This table summarizes minimum direct gap and effective hole mass of 6 sheets that contain tellurium, as computed at the r2SCAN+rVV10 level with VASP. Prior to these calculations, the geometries were relaxed using PBEsol.

| crystal | minimum direct gap (eV) | hole mass (mₑ) |
|---|---|---|
| Mo3TeS5 | 1.8 | 0.65 |
| MoTeSe | 1.5 | 0.68 |
| BiSbTe3 | 1.2 | 0.46 |
| GaTe | 2.4 | 2.10 |
| GeTe | 0.8 | 0.06 |
| W3TeS5 | 2.0 | 0.46 |

In general, effective hole mass and minimum direct gap rise together in this set. An exception is MoTeSe, whose effective hole mass of 0.68 mₑ exceeds that of W3TeS5 (0.46 mₑ), yet whose minimum direct gap (1.5 eV) is smaller than that of W3TeS5 (2.0 eV).